**Density and volume per atom across crystals that contain aluminium**

For 18 crystals that contain aluminium, the table gives density and volume per atom. Everything in it was computed with PBE in the unnamed plane-wave code. The mean atomic mass isn't a calculated result. It follows directly from the formula.

| crystal | structure | density (g/cm³) | volume per atom (Å³) | mean atomic mass (u) |
|---|---|---|---|---|
| Na3AlO3 | P6_3/m | 2.33 | 14.7 | 21 |
| Al4Ni | R-3c | 3.52 | 15.7 | 33 |
| Al3H2 | I4/mmm | 2.44 | 11.3 | 17 |
| AlGa5As6 | Pmm2 | 4.82 | 23.7 | 69 |
| ScAl2N3 | Cmmm | 2.89 | 13.5 | 23 |
| Al2C3 | P4/mbm | 2.76 | 10.8 | 18 |
| Al3B2N | P4/mmm | 2.52 | 12.8 | 19 |
| KAlPb3 | cubic perovskite | 5.27 | 43.3 | 138 |
| Ti2Al5Ni3 | P4/mmm | 4.91 | 13.8 | 41 |
| TiAl2C2 | P6/mmm | 2.25 | 18.6 | 25 |
| Al2Si | F-43m | 2.38 | 19.1 | 27 |
| Ti3Al | Fm-3m | 4.24 | 16.7 | 43 |
| Al2Cu | I4/mcm | 4.36 | 14.9 | 39 |
| AlCrB | Cmcm | 4.82 | 10.3 | 30 |
| Al4B3Sb | C2/m | 3.96 | 13.7 | 33 |
| Al3Cl | R-3m | 2.37 | 20.4 | 29 |
| Al5As | F-43m | 1.80 | 32.2 | 35 |
| TiAl3 | P4mm | 3.40 | 15.7 | 32 |

KAlPb3 has the highest density in the table (5.27 g/cm³), and Al5As has the lowest density (1.80 g/cm³). As a rule, a higher density goes along with a higher mean atomic mass in this table, though it doesn't hold for every pair. One exception is ScAl2N3 compared with Al5As: the density of ScAl2N3 is higher (2.89 g/cm³ against 1.80 g/cm³), but its mean atomic mass is lower, at 23 u against 35 u. More room per atom is what makes Al5As less dense than ScAl2N3: 32.2 Å³ versus 13.5 Å³. That outweighs the heavier atoms of Al5As, since density is just mean atomic mass over volume per atom.

PBE usually gives volumes slightly larger than measured, so densities come out slightly too low.